Computed Fermi velocity, volume per atom and band gap across crystals that contain selenium

The following table gives Fermi velocity, volume per atom and band gap for each of 8 crystals that contain selenium, as calculated at the PBEsol level in VASP.

```
crystal             mean Fermi velocity (×10⁵ m/s)  volume per atom (Å³)  band gap (eV)
In2Se (I4/mmm)                               5.686                30.464            0.0
GaAuTeSe (P3m1)                              2.945                27.293            0.0
MgHgTeSe (P4/mmm)                            7.559                24.446            0.0
PdSe (zinc blende)                           6.443                22.020            0.0
ZrSe (rock salt)                             6.846                19.868            0.0
CuSe (zinc blende)                           5.471                19.753            0.0
NaVSeO (Pmm2)                                2.640                18.892            0.0
Pt2SeO (P4/mmm)                              7.276                14.968            0.0
```

Of all entries, Pt2SeO shows the smallest volume per atom, 14.968 Å³, and In2Se the largest, 30.464 Å³. Comparing the Fermi velocity with the volume per atom across the table reveals no consistent pattern.